The minimum optical phonon frequency and maximum zone-centre phonon frequency without LO shift of 7 crystals with the antifluorite structure follow. They were calculated with Quantum ESPRESSO, using PBE+D3(BJ).

```
crystal  min. optical phonon at Γ (cm⁻¹)  max. phonon at Γ, no LO shift (cm⁻¹)
Rb2S                                  84                                   148
K2S                                  131                                   173
Mg2Pb                                179                                   207
Na2S                                 198                                   221
Mg2Sn                                198                                   219
Li2S                                 363                                   407
Li2O                                 479                                   559
```

Li2O has the highest maximum zone-centre phonon frequency without LO shift in the table, 559 cm⁻¹. Rb2S has the lowest maximum zone-centre phonon frequency without LO shift, 148 cm⁻¹. In most cases a higher minimum optical phonon frequency goes with a higher maximum zone-centre phonon frequency without LO shift. This is a tendency, not a law. The maximum zone-centre phonon frequency without LO shift decreases step by step in Li2S 407 cm⁻¹, Na2S 221 cm⁻¹, K2S 173 cm⁻¹, Rb2S 148 cm⁻¹. Only one element changes, down the group.